The table gives the Debye temperature and elastic constant C11 of 14 crystals of space group R-3m that contain nitrogen, all of which I computed at the PET-MAD-S 1.6 level using UPET.

```
crystal	elastic Debye temperature (K)	C11 (GPa)
Cd2NF	261.36	166
Ti2N	531.33	330
YIn4N5	499.23	334
ZrNb3N4	495.04	351
Si3Pb3N8	540.52	357
Zr2Hf3N5	498.77	383
ZrHf3N4	478.58	387
YScAl2N4	795.84	392
Sc3In2N5	650.82	392
Sc4InN5	760.97	410
InAlN2	671.32	421
Sc3AlN4	923.22	438
ZnSiN2	721.06	541
Si3Ge3N8	993.43	614
```

I observe a tendency for the Debye temperature to increase along with the elastic constant C11, with some exceptions. An exception is found for ZrHf3N4 and Ti2N: the elastic constant C11 of ZrHf3N4 is higher (387 GPa against 330 GPa), yet its Debye temperature is lower (478.58 K against 531.33 K). The mean elastic constant C11 is 504 GPa for the 3 crystals that contain silicon and 364 GPa for those that do not.